Below are the mean nearest-neighbour distance, work function, density of states near the Fermi level and surface energy of 12 films with (110) faces that contain silver, all calculated with PBEsol using the unnamed plane-wave code.

```
crystal        crystal structure    film  mean nearest-neighbour distance (Å)  work function (eV)  DOS within 0.2 eV of the Fermi level (states/eV per atom)  surface energy (J/m²)
Sc5NiAg4(110)             P4/mmm   4.6 Å                               2.6661               3.438                                                       1.08                    1.2
Zr4AgAu(110)              P4/mmm   9.2 Å                               2.8939               3.831                                                       1.40                    1.9
Li2CdAg(110)               F-43m   9.1 Å                               2.7424               3.833                                                       0.53                    0.9
In4CuAg(110)                Cmme   9.4 Å                               2.6984               4.133                                                       0.42                    0.7
Ti4Al5Ag(110)             P4/mmm   8.0 Å                               2.7456               4.221                                                       0.89                    1.7
TiAl2Ag(110)              P4/mmm   6.1 Å                               2.7568               4.282                                                       0.91                    1.6
Al2CuAg(110)                Pmmm  10.2 Å                               2.5936               4.476                                                       0.37                    1.1
Al2CoAg(110)              P4/mmm   4.0 Å                               2.5040               4.597                                                       0.68                    1.7
AlCoAg(110)                 I4mm  12.2 Å                               2.4523               4.693                                                       0.67                    1.7
Ag4TeSe5(110)               I4/m  18.5 Å                               2.6733               4.823                                                       0.46                    0.5
AgAu5(110)                  C2/m  10.9 Å                               2.7840               4.957                                                       0.30                    1.3
TaAgS3(110)                 Cmcm  13.0 Å                               2.4350               5.312                                                       0.06                    0.9
```

Crystals with a larger work function mostly have a lower density of states near the Fermi level. An exception to this is Al2CoAg(110). Its work function (4.597 eV) is larger than that of In4CuAg(110) (4.133 eV), yet its density of states near the Fermi level (0.68 states/eV per atom) is higher than the 0.42 states/eV per atom of In4CuAg(110). Of the crystals in the table, Zr4AgAu(110) has the highest density of states near the Fermi level, at 1.40 states/eV per atom, and TaAgS3(110) has the lowest density of states near the Fermi level, at 0.06 states/eV per atom.